**Layer spacing and mean nearest-neighbour distance of sheets that contain zinc**

Below are the layer spacing and mean nearest-neighbour distance of 8 sheets that contain zinc. Each value comes from a rev-vdW-DF2 calculation carried out in VASP 6.6.1.

```
crystal,form,layer spacing (Å),mean nearest-neighbour distance (Å)
ZnPbO2,2 layers,13.3746,2.1557
ZnIn2S4,2 layers,12.5246,2.4440
ZnSnS2,4 layers,7.7617,2.4414
Zn3SiSe,3 layers,6.9431,2.4684
ZnPtO2,2 layers,6.2177,2.0587
Zn3CdCl8,2 layers,5.8650,2.4971
ZnCl2,2 layers,5.8638,2.4728
ZnGeSb2,2 layers,5.4660,2.7805
```

The mean nearest-neighbour distance ranges from 2.0587 Å for ZnPtO2 up to 2.7805 Å for ZnGeSb2. The mean nearest-neighbour distance and the layer spacing largely run against each other: a larger mean nearest-neighbour distance usually comes with a smaller layer spacing. ZnIn2S4 and ZnPtO2 provide a counterexample. The mean nearest-neighbour distance of ZnIn2S4 is larger (2.4440 Å against 2.0587 Å), but the layer spacing of ZnIn2S4 is larger (12.5246 Å against 6.2177 Å).